### Maximum atomic spin moment, mean nearest-neighbour distance and density computed for a set of crystals of space group P6/mmm

The table lists the maximum atomic spin moment, mean nearest-neighbour distance and density of 12 crystals of space group P6/mmm, calculated with PBEsol in VASP. The mean atomic mass required no calculation. It was determined from the formula of each crystal.

| crystal | max. spin moment of an atom (μB) | mean nearest-neighbour distance (Å) | density (g/cm³) | mean atomic mass (u) |
|---|---|---|---|---|
| CeIr3B2 | 0.5 | 2.365 | 15.3 | 123.1 |
| GdNi5 | 6.8 | 2.462 | 9.5 | 75.1 |
| BaLi9Co2 | 1.4 | 2.622 | 2.4 | 26.5 |
| LaMn2Co3 | 2.6 | 2.485 | 8.3 | 70.9 |
| YCo5 | 1.5 | 2.460 | 8.1 | 63.9 |
| LaRu3Pb2 | 0.2 | 2.808 | 11.5 | 142.8 |
| ScNi5 | 0.3 | 2.410 | 7.6 | 56.4 |
| NbFe6Sn6 | 2.2 | 2.667 | 9.1 | 87.7 |
| GdCu5 | 6.8 | 2.543 | 9.1 | 79.2 |
| SmAl3Co2 | 5.4 | 2.555 | 6.1 | 58.2 |
| EuAg2Au3 | 6.6 | 2.847 | 13.1 | 159.8 |
| TbYGa4 | 5.8 | 2.653 | 7.2 | 87.8 |

The calculated density was highest for CeIr3B2 (15.3 g/cm³) and lowest for BaLi9Co2 (2.4 g/cm³). A higher mean atomic mass generally went together with a higher density. TbYGa4 was an exception when compared with GdNi5. Its mean atomic mass was higher, 87.8 u against 75.1 u, and yet its density was lower, 7.2 g/cm³ against 9.5 g/cm³. The lower density of TbYGa4 compared with GdNi5, despite its heavier atoms, came from its larger volume per atom: 20.21 Å³ against 13.11 Å³. The 4 crystals that contain cobalt had a mean density of 6.2 g/cm³, the others one of 10.3 g/cm³.